### Crystals that contain iron: maximum atomic spin moment, density of states near the Fermi level and degree of spin polarisation near the Fermi level

Below are calculated values of maximum atomic spin moment, density of states near the Fermi level and degree of spin polarisation near the Fermi level for 8 crystals that contain iron. The calculations used MS2 in VASP. Structures were relaxed beforehand with PBEsol. The mean atomic mass is given for reference. It follows from the formula alone.

```
crystal,structure,mean atomic mass (u),max. spin moment of an atom (μB),DOS within 0.2 eV of the Fermi level (states/eV per atom),degree of spin polarisation (%)
LaFeO3,cubic perovskite,49,0.849,0.735,100.00
FeCo,Cmmm,57,2.629,0.526,42.40
MnFe,CsCl type,55,2.640,0.797,80.78
FeCo,CsCl type,57,2.905,0.581,52.15
Fe5Co3Pt2,P4/mmm,85,3.106,0.554,46.51
FeNiPdRh,Pmmm,81,3.232,0.501,13.28
ZnCrFeHg,P4mm,93,3.256,0.464,24.72
FeNiPdPt,Pmmm,104,3.304,0.674,53.75
```

The density of states near the Fermi level and the degree of spin polarisation near the Fermi level tend to rise together. Some crystals do not follow this. MnFe and LaFeO3 do not fit the tendency. The density of states near the Fermi level is 0.797 states/eV per atom for MnFe and 0.735 states/eV per atom for LaFeO3. The degree of spin polarisation near the Fermi level is 80.78 % for MnFe and 100.00 % for LaFeO3, so the degree of spin polarisation near the Fermi level of MnFe is lower. Of all entries, MnFe shows the highest density of states near the Fermi level (0.797 states/eV per atom). The lowest density of states near the Fermi level belongs to ZnCrFeHg (0.464 states/eV per atom).